### Crystals that contain antimony: calculated maximum atomic spin moment and volume per atom

The table below lists 14 crystals that contain antimony together with their maximum atomic spin moment and volume per atom, all of which were calculated with PBE in the unnamed plane-wave code.

```
crystal       structure  max. spin moment of an atom (μB)  volume per atom (Å³)
ScMn2SbO6         Fm-3m                              4.62                12.651
Ni2WSb          Heusler                              0.59                14.539
CrAlCoSb           P2_1                              2.14                15.135
Mn2AlSb            P2_1                              2.35                15.233
CrAlFeSb           P2_1                              2.14                15.361
FeMoSbP              Pm                              1.06                15.732
Mn2Sb             P-62m                              3.09                16.292
Ta3Mn3Sb2          Pmm2                              2.38                16.669
Fe3NiSb7As           Pm                              0.94                20.051
Ni2Au4Pd3Sb3       P3m1                              0.70                20.177
FeAgSnSb         Pmn2_1                              2.24                20.317
MnSb          NiAs type                              3.26                20.352
CaCoPdSb2         I-4m2                              1.04                22.122
PrSbTe           P4/nmm                              2.04                30.124
```

The two ends of the table in maximum atomic spin moment are ScMn2SbO6, with 4.62 μB, and Ni2WSb, with 0.59 μB, the former having the largest maximum atomic spin moment and the latter the smallest maximum atomic spin moment. For this set of crystals, the volume per atom and the maximum atomic spin moment vary largely independently of one another.